Crystals that contain oxygen, band gaps

Here are 8 crystals that contain oxygen. Their band gaps were calculated with PBE in GPAW 26.7.0. The structures were relaxed with PBEsol beforehand. The mean atomic mass needs no calculation, just the formula.

```
crystal	mean atomic mass (u)	band gap (eV)
Al2O3 (Pnma)	20	3.467
Sc2O3 (P-3m1)	28	3.496
Sr2TiSnO6 (Fm-3m)	44	3.235
Li2TaOsO6 (R3)	48	0.000
Ba3ZrSn2O9 (P4/mmm)	59	1.591
NaLaTa2O6 (P4/mmm)	62	0.000
Zr3O (P6_322)	72	0.000
TaFePb2O6 (Fm-3m)	75	0.167
```

For the 3 entries that contain tantalum, the band gap averages 0.056 eV. The remaining ones average 2.358 eV. The mean atomic mass and the band gap tend to move in opposite directions: higher mean atomic mass, smaller band gap. An exception: TaFePb2O6 has a higher mean atomic mass than Li2TaOsO6 (75 u, 48 u), and still its band gap is larger (0.167 eV, 0.000 eV).